The table lists the volume per atom and density of 18 crystals of two elements, calculated with MACE-MPA-0 in MACE 0.3.16.

| crystal | structure | volume per atom (Å³) | density (g/cm³) |
|---|---|---|---|
| NbIn7 | Im-3m | 24.4 | 7.638 |
| RuSb2 | Pnnm | 21.7 | 8.797 |
| MgCd | Pmma | 21.5 | 5.278 |
| Si3Ge2 | Cm | 21.4 | 3.554 |
| TiCd | CsCl type | 18.9 | 7.026 |
| NbRe2 | CdI2 type | 16.6 | 15.558 |
| ScPd3 | Cu3Au type | 16.4 | 9.213 |
| TaMo5 | Cmmm | 16.1 | 11.360 |
| CoAs2 | P2_1/c | 15.7 | 7.369 |
| CaNi2 | cubic Laves | 15.5 | 5.637 |
| CoGe2 | CdI2 type | 15.1 | 7.461 |
| Fe3Pb | Fm-3m | 14.7 | 10.575 |
| Ni3Pd2 | Immm | 12.9 | 10.042 |
| Cu3Ge | I4/mmm | 12.9 | 8.502 |
| Cu4O3 | I4_1/amd | 12.3 | 5.807 |
| Fe2Mo | P6_3/mmc | 12.2 | 9.399 |
| MgO | R3m | 12.1 | 2.756 |
| LuF3 | P-3c1 | 11.0 | 8.768 |

No clear relation between density and volume per atom is apparent in this set. Mean atomic mass (u) divided by volume per atom (Å³) gives the density, which is converted to g/cm³ by the factor 1.6605. Despite similar density (8.797 g/cm³ for RuSb2, 8.768 g/cm³ for LuF3), the volume per atom differs markedly: 21.7 Å³ against 11.0 Å³. NbRe2 has the highest density in the table (15.558 g/cm³), and MgO has the lowest density (2.756 g/cm³).